## Calculated bulk modulus, estimated Vickers hardness, transverse speed of sound and density of crystals of space group R3m

Listed here are 6 crystals of space group R3m together with their bulk modulus, estimated Vickers hardness, transverse speed of sound and density. All values were obtained from PET-OMat-S calculations carried out in UPET 0.3.1.

| crystal | bulk modulus (GPa) | estimated Vickers hardness (GPa) | transverse speed of sound (km/s) | density (g/cm³) |
|---|---|---|---|---|
| GaBP2 | 104.4 | 10.94 | 4.4 | 3.68 |
| Al4SbAsP2 | 65.7 | 5.46 | 3.4 | 3.22 |
| Al3Ga2As5 | 63.7 | 6.01 | 3.1 | 4.18 |
| AlGa3SbAs3 | 55.8 | 5.43 | 2.7 | 4.78 |
| AlGa6Sb4As3 | 49.6 | 4.57 | 2.5 | 5.01 |
| AlGaIn3Sb5 | 39.0 | 2.93 | 1.9 | 5.14 |

A higher density tends to go with a lower bulk modulus, although the relation is not strict. Against this tendency, the bulk modulus of GaBP2 is higher than that of Al4SbAsP2, 104.4 GPa as opposed to 65.7 GPa, even though GaBP2 has the higher density of the two (3.68 g/cm³ as opposed to 3.22 g/cm³). Values of the density extend from 5.14 g/cm³ in the case of AlGaIn3Sb5 to 3.22 g/cm³ in the case of Al4SbAsP2.